## The formation energies of crystals that contain titanium from calculations

We use GPAW with PBE+D3(BJ) to calculate the formation energies of 6 crystals that contain titanium. The table shows the results. We obtain the mean atomic mass from the formula, not from the calculations.

| crystal | formation energy (eV/atom) | mean atomic mass (u) |
|---|---|---|
| TiTeSe (P6_3mc) | -0.7989 | 84.8 |
| Ti2Te3Se (P-3m1) | -0.6870 | 92.9 |
| ZrTi2SnS8 (Pm) | -1.2302 | 46.8 |
| Ti2W2Se5S3 (Pm) | -0.8482 | 79.5 |
| TiHgCl2O2 (Pmm2) | -1.6345 | 58.6 |
| HfTiS4 (P3m1) | -1.5316 | 59.1 |

Most crystals follow one pattern here: the higher the mean atomic mass, the higher the formation energy. Compared with ZrTi2SnS8, TiHgCl2O2 goes against the trend. It has a higher mean atomic mass, 58.6 u instead of 46.8 u, and still its formation energy of -1.6345 eV/atom is lower than the -1.2302 eV/atom of ZrTi2SnS8. The highest formation energy we find is that of Ti2Te3Se, -0.6870 eV/atom, and the lowest formation energy is that of TiHgCl2O2, -1.6345 eV/atom. The mean formation energy is -0.7780 eV/atom for the 3 crystals that contain selenium, compared with -1.4654 eV/atom for the rest of the table.